Computed lattice parameter b and formation energy for a set of crystals of space group Pm that contain sulfur

In the table, 8 crystals of space group Pm that contain sulfur are listed together with their lattice parameter b and formation energy, obtained from optB88-vdW calculations performed in CP2K.

| crystal | b (Å) | formation energy (eV/atom) |
|---|---|---|
| Pb4TeSeS2 | 4.4241 | −0.6300 |
| Ge3SnSe2S2 | 3.9116 | −0.4292 |
| PdPtTe2S2 | 3.8500 | −0.3804 |
| HfSn3Se3S5 | 3.7741 | −0.7154 |
| TiSn3Se3S5 | 3.7411 | −0.6337 |
| HfSn3SeS7 | 3.7262 | −0.7581 |
| Hf2WMoSe3S5 | 3.3841 | −1.1020 |
| ReWS4 | 3.2193 | −0.8065 |

- When the crystals are compared in pairs, the one with the larger lattice parameter b usually also has the higher formation energy.
- This does not hold for Pb4TeSeS2 compared with PdPtTe2S2. With a larger lattice parameter b, 4.4241 Å versus 3.8500 Å, Pb4TeSeS2 nonetheless has a lower formation energy, −0.6300 eV/atom versus −0.3804 eV/atom.
- The lattice parameters b range from 3.2193 Å for ReWS4 to 4.4241 Å for Pb4TeSeS2.